Below you will find 6 crystals that contain molybdenum. Their density of states near the Fermi level and formation energy were calculated with MS2, and GPAW 26.7.0 was the program used.

| crystal | structure | DOS within 0.2 eV of the Fermi level (states/eV per atom) | formation energy (eV/atom) |
|---|---|---|---|
| MoP | WC type | 0.382 | −0.589 |
| MoP | NiAs type | 0.429 | −0.544 |
| WMo | CsCl type | 0.488 | −0.015 |
| NbMo | CsCl type | 0.572 | −0.132 |
| TiMo | CsCl type | 1.772 | 0.005 |
| HfMo | CsCl type | 1.776 | 0.045 |

Among these crystals, HfMo has the highest formation energy (0.045 eV/atom). The lowest value, −0.589 eV/atom, is found for MoP (WC type). One trend stands out: when the formation energy is higher, the density of states near the Fermi level is in most cases higher too. Looking closely, WMo and NbMo do not fit the pattern. The formation energy is −0.015 eV/atom for WMo and −0.132 eV/atom for NbMo, while the density of states near the Fermi level is 0.488 states/eV per atom for WMo and 0.572 states/eV per atom for NbMo, so the density of states near the Fermi level of WMo is lower.